Calculations with PBEsol in FLEUR were carried out for 11 crystals of two elements, and the resulting density of states near the Fermi level, degree of spin polarisation near the Fermi level and net spin moment per atom are collected in the table. Structural relaxation was done separately with PBE, and the relaxed structures were used as input.

| crystal | DOS within 0.2 eV of the Fermi level (states/eV per atom) | degree of spin polarisation (%) | net moment per atom (μB) |
|---|---|---|---|
| Al3Co (R-3m) | 0.507 | 21.0 | 0.13 |
| Ce3Al (P6_3/mmc) | 3.447 | 27.9 | 0.31 |
| CrAu4 (I4/m) | 0.515 | 30.7 | 0.76 |
| TaMn (Cmmm) | 1.026 | 35.9 | 0.27 |
| AlCo (R-3m) | 0.913 | 36.5 | 0.34 |
| Fe4Pd (R-3m) | 0.917 | 64.0 | 2.24 |
| CoPd (P3m1) | 1.045 | 69.3 | 1.09 |
| Ni2Pt (CdI2 type) | 1.637 | 75.8 | 0.54 |
| Ni2Pd (Immm) | 1.706 | 81.7 | 0.58 |
| MnO (wurtzite) | 0.090 | 82.3 | 2.50 |
| ErAs (rock salt) | 8.127 | 95.6 | 1.37 |

Where a crystal has a higher degree of spin polarisation near the Fermi level than another, its net spin moment per atom is in most cases larger as well. A counterexample is given by Ni2Pd and Fe4Pd. Although Ni2Pd has the higher degree of spin polarisation near the Fermi level (81.7 % against 64.0 %), a smaller net spin moment per atom is obtained for it (0.58 μB against 2.24 μB). Averaged over the 3 crystals that contain aluminium, the degree of spin polarisation near the Fermi level comes to 28.5 %, while the other crystals give a mean of 66.9 %. Although the degree of spin polarisation near the Fermi level is nearly equal for Ni2Pd (81.7 %) and MnO (82.3 %), their net spin moment per atom differs clearly: 0.58 μB against 2.50 μB. Of all entries, ErAs has the highest degree of spin polarisation near the Fermi level, at 95.6 %, while Al3Co has the lowest degree of spin polarisation near the Fermi level, at 21.0 %.